Net spin moments per atom of crystals of space group R-3m

Here are 11 crystals of space group R-3m with their net spin moments per atom. The values come from PBEsol calculations run in VASP 6.6.1. The mean atomic mass column isn't a calculated result. It follows directly from the formula.

```
crystal,mean atomic mass (u),net moment per atom (μB)
Ta7Fe6,123,0.506
Mn2Cd3Te5,109,0.897
Nb7Fe6,76,0.448
CaFe4O8,30,0.462
FeIr,124,0.000
Ta4Fe2IrOs,152,0.432
LiFeSe2,55,0.250
Li2FeCoO4,24,0.125
V7Fe6,53,0.326
MnFe2Ni12Pt,67,0.998
MnTl4SnF12,68,0.167
```

Net spin moment per atom and mean atomic mass show no clear connection in this set of crystals. With only one element changing down its group, the net spin moment per atom goes up step by step: V7Fe6 0.326 μB, Nb7Fe6 0.448 μB, Ta7Fe6 0.506 μB.